**Table of minimum direct gap, electron affinity and ionisation energy for films with (001) faces**

The data cover 14 films with (001) faces. Their minimum direct gap, electron affinity and ionisation energy were computed in GPAW 26.7.0 at the PBE level. The crystal structures had been relaxed with PBEsol before these calculations.

```
crystal,crystal structure,film,minimum direct gap (eV),electron affinity (eV),ionisation energy (eV)
RbLiF2(001),C2/c,7.7 Å,5.1,0.920,6.0
CsCNO(001),Pnma,11.2 Å,4.4,1.222,5.7
RbSO2F(001),P2_1/m,13.6 Å,4.1,1.951,6.0
HfGeO4(001),I4_1/a,10.4 Å,4.0,3.714,7.5
LiAlO2(001),P4_12_12,9.4 Å,3.9,2.415,6.3
MgO(001),–,"8 Å, Mg at the surface",3.7,1.608,5.3
Zr3Hf2O10(001),–,"8 Å, Hf at the surface",3.1,2.276,5.3
AlN(001),rock salt,4.0 Å,3.0,1.935,4.9
MgGeO3(001),C2/c,5.1 Å,3.0,3.503,6.4
Na3PS4(001),I-43m,17.3 Å,2.4,3.336,5.7
MgNb2O5(001),Cmcm,4.9 Å,1.2,4.017,5.2
SnS2(001),Fd-3m,10.3 Å,0.9,5.024,6.0
PbTe(001),rock salt,9.6 Å,0.8,3.680,4.5
Os3Te2Se4(001),–,"9 Å, Te at the surface",0.2,4.236,4.4
```

In most cases, the crystal with the larger minimum direct gap has the smaller electron affinity. Some pairs break this pattern. HfGeO4(001) and AlN(001) go against this tendency. HfGeO4(001) has the larger minimum direct gap of the two (4.0 eV against 3.0 eV). Yet its electron affinity is larger (3.714 eV against 1.935 eV).